**Degree of spin polarisation near the Fermi level, maximum atomic spin moment and density of states near the Fermi level of crystals that contain boron**

For 10 crystals that contain boron, the degree of spin polarisation near the Fermi level, maximum atomic spin moment and density of states near the Fermi level were calculated with PBEsol in VASP, and the table gathers the results.

| crystal | degree of spin polarisation (%) | max. spin moment of an atom (μB) | DOS within 0.2 eV of the Fermi level (states/eV per atom) |
|---|---|---|---|
| NdB6 (Pm-3m) | 96.3 | 3.12 | 2.0 |
| CoPtB (Fmmm) | 51.6 | 1.04 | 1.0 |
| FePtB2 (Imma) | 51.1 | 0.76 | 0.5 |
| Mn2SiB (Pmn2_1) | 51.0 | 1.77 | 0.5 |
| FePdB (Ima2) | 43.0 | 2.28 | 0.7 |
| Fe2CoCuB4 (Imm2) | 38.6 | 0.88 | 0.5 |
| MnB (Cmcm) | 16.9 | 1.71 | 0.6 |
| FePd3B4 (Pm) | 12.5 | 1.07 | 0.4 |
| FePt3B4 (Pm) | 5.1 | 0.79 | 0.4 |
| FeMoB (P-62m) | 4.9 | 1.12 | 0.5 |

A mean density of states near the Fermi level of 0.5 states/eV per atom for the 6 crystals that contain iron stands against 1.0 states/eV per atom for all the others. A higher density of states near the Fermi level generally goes with a higher degree of spin polarisation near the Fermi level here, although individual crystals may not follow it. The rule does not hold for every pair. MnB has a higher density of states near the Fermi level than FePtB2 (0.6 states/eV per atom against 0.5 states/eV per atom), yet a lower degree of spin polarisation near the Fermi level (16.9 % against 51.1 %).